### Germanium-doped crystals and their calculated maximum gap near the Fermi level and substitution energy

The table below lists the maximum gap near the Fermi level and substitution energy of 11 germanium-doped crystals, all calculated with rVV10 in the unnamed code.

| crystal | crystal structure | defect | max. gap near the Fermi level (eV) | substitution energy (eV) |
|---|---|---|---|---|
| PdN2O6 | P2_1/c | Ge-doped, cell of 36 atoms | 0.61 | −1.43 |
| HgSe | P3_221 | Ge-doped, cell of 24 atoms | 0.35 | 0.17 |
| HgCN2 | P2_1/c | Ge-doped, cell of 32 atoms | 1.36 | 0.65 |
| Al2SbP | P-4m2 | Ge-doped, cell of 32 atoms | 0.49 | 0.68 |
| SnS2 | CdI2 type | Ge-doped, cell of 27 atoms | 0.78 | 0.79 |
| WTe2 | P6_3/mmc | Ge-doped, cell of 24 atoms | 0.39 | 1.50 |
| Al4Se3S | P3m1 | Ge-doped, cell of 32 atoms | 0.61 | 1.77 |
| TiPBr | P3m1 | Ge-doped, cell of 27 atoms | 0.61 | 1.87 |
| GaS | P6_3/mmc | Ge-doped, cell of 32 atoms | 0.35 | 3.07 |
| WS2 | P6_3/mmc | Ge-doped, cell of 24 atoms | 0.73 | 3.46 |
| ZrS2 | CdI2 type | Ge-doped, cell of 27 atoms | 0.54 | 4.05 |

Ge-doped ZrS2 stands out with the highest substitution energy, 4.05 eV, whereas the lowest value, −1.43 eV, is found for Ge-doped PdN2O6. We see no clear connection between the substitution energy and the maximum gap near the Fermi level among these crystals. Taken as a group, the 5 crystals that contain sulfur average 2.63 eV in substitution energy, against 0.57 eV for all other entries. Defect energies are given for neutral defects, with the pure elements as the source and sink of atoms.